Calculated density and volume per atom of crystals of two elements

For 7 crystals of two elements, we collect here the density and volume per atom as calculated with r2SCAN50 using VASP. Unlike the other columns, the mean atomic mass comes from the formula alone rather than from the calculations.

```
crystal	structure	density (g/cm³)	mean atomic mass (u)	volume per atom (Å³)
MgO	WC type	3.62	20	9.2
AlO	CsCl type	3.66	21	9.7
CuO	CsCl type	7.73	40	8.5
CuO	zinc blende	6.12	40	10.8
MgSe	zinc blende	3.35	52	25.6
CdTe	zinc blende	5.82	120	34.2
PbTe	rock salt	8.24	167	33.7
```

The mean atomic mass and the volume per atom tend to rise together, with a higher mean atomic mass generally accompanied by a larger volume per atom. Not every crystal follows this pattern. Compare CuO (CsCl type) and AlO, whose mean atomic mass values are 40 u and 21 u, respectively. Although the mean atomic mass of CuO (CsCl type) is higher, its volume per atom (8.5 Å³) is smaller than that of AlO (9.7 Å³). The mean volume per atom is 9.6 Å³ among the 4 crystals that contain oxygen and 31.2 Å³ among the rest.